**Computed degree of spin polarisation near the Fermi level, Fermi velocity and volume per atom for crystals of two elements**

Calculated with WC in SIESTA, the degree of spin polarisation near the Fermi level, Fermi velocity and volume per atom of 11 crystals of two elements are collected in the table below.

| crystal | degree of spin polarisation (%) | mean Fermi velocity (×10⁵ m/s) | volume per atom (Å³) |
|---|---|---|---|
| NiO (rock salt) | 4.3 | 3.388 | 8.9 |
| CoRu3 (Imm2) | 5.9 | 3.768 | 12.7 |
| Fe3Sn (Fm-3m) | 45.0 | 3.374 | 13.3 |
| VPt (CsCl type) | 47.2 | 3.017 | 14.8 |
| Fe2Ni (CdI2 type) | 58.0 | 3.149 | 11.1 |
| FeCo3 (P4/mmm) | 65.6 | 3.217 | 10.7 |
| FeNi3 (Pmmm) | 68.5 | 2.740 | 10.7 |
| CoCu (CsCl type) | 68.7 | 3.202 | 11.0 |
| CoAg3 (Imm2) | 71.9 | 2.571 | 15.5 |
| NiPd (R-3m) | 78.7 | 2.895 | 12.8 |
| FeRh (CsCl type) | 80.0 | 3.098 | 13.2 |

Of all entries, FeRh shows the highest degree of spin polarisation near the Fermi level and NiO the lowest, with 80.0 % and 4.3 % respectively. The Fermi velocity and the degree of spin polarisation near the Fermi level tend to move in opposite directions: crystals with a higher Fermi velocity mostly show a lower degree of spin polarisation near the Fermi level. The tendency does not hold for CoCu and VPt. Of the two, CoCu has the higher Fermi velocity (3.202 ×10⁵ m/s against 3.017 ×10⁵ m/s), while its degree of spin polarisation near the Fermi level is higher: 68.7 % against 47.2 %. Another exception is FeRh compared with FeNi3. Although the Fermi velocity of FeRh is higher (3.098 ×10⁵ m/s versus 2.740 ×10⁵ m/s), its degree of spin polarisation near the Fermi level (80.0 %) is higher than that of FeNi3 (68.5 %).